Densities of states near the Fermi level were calculated for 8 crystals that contain copper with r2SCAN+D3(BJ) in VASP 6.6.1 and are collected below. Before the runs, all structures had been relaxed with PBEsol. The mean atomic mass column comes from the formula, not from the calculations.

| crystal | structure | mean atomic mass (u) | DOS within 0.2 eV of the Fermi level (states/eV per atom) |
|---|---|---|---|
| CuAg2Sn | I-4m2 | 99.5 | 0.247 |
| Cu2AgSn | R3m | 88.4 | 0.207 |
| Cu2PbAsP | P4mm | 88.0 | 0.333 |
| Cu3BiP | Pmm2 | 86.1 | 0.357 |
| ZnCu5BiAsP2 | Amm2 | 72.9 | 0.390 |
| Cu3SbP | Pmm2 | 68.7 | 0.337 |
| Cu3AsP | Pmm2 | 59.3 | 0.478 |
| MgCu2SeS2 | I-4m2 | 49.1 | 0.569 |

Range of density of states near the Fermi level: from 0.207 states/eV per atom for Cu2AgSn to 0.569 states/eV per atom for MgCu2SeS2. In most rows a higher mean atomic mass goes with a lower density of states near the Fermi level. CuAg2Sn vs Cu2AgSn: the mean atomic mass of CuAg2Sn is higher (99.5 u vs 88.4 u), its density of states near the Fermi level higher (0.247 states/eV per atom vs 0.207 states/eV per atom). Contrary to the trend. Cu3AsP 0.478 states/eV per atom, Cu3SbP 0.337 states/eV per atom, Cu3BiP 0.357 states/eV per atom. No steady trend in density of states near the Fermi level down the group.